Calculated band gap and formation energy of crystals that contain germanium

We calculate the band gap and formation energy of 7 crystals that contain germanium with rev-vdW-DF2 in Quantum ESPRESSO 7.5, and the following table reports the results. The mean atomic mass does not come from the calculations. It follows directly from the formula.

```
crystal             band gap (eV)  formation energy (eV/atom)  mean atomic mass (u)
GeBi2As2I2 (R-3m)            0.18                       −0.25                 127.7
GeH2 (P2_12_12_1)            1.13                        0.36                  24.9
GaGeBiTe4 (R3m)              0.00                       −0.15                 123.1
Hf2CdGeCl12 (R-3m)           3.51                       −1.58                  60.5
Sc3GeSbSe7 (P3m1)            0.49                       −1.15                  73.5
Sc4Ge2Te5Se3 (R3m)           0.00                       −0.39                  85.7
GeS (R3m)                    0.45                       −0.37                  52.3
```

The table shows a general tendency for the band gap to drop as the mean atomic mass grows. Compare GeBi2As2I2 with Sc4Ge2Te5Se3. The mean atomic mass of GeBi2As2I2 is higher (127.7 u against 85.7 u), while its band gap is larger (0.18 eV against 0.00 eV).

The calculations say nothing about whether all of these crystals can be made. Some of them are purely hypothetical.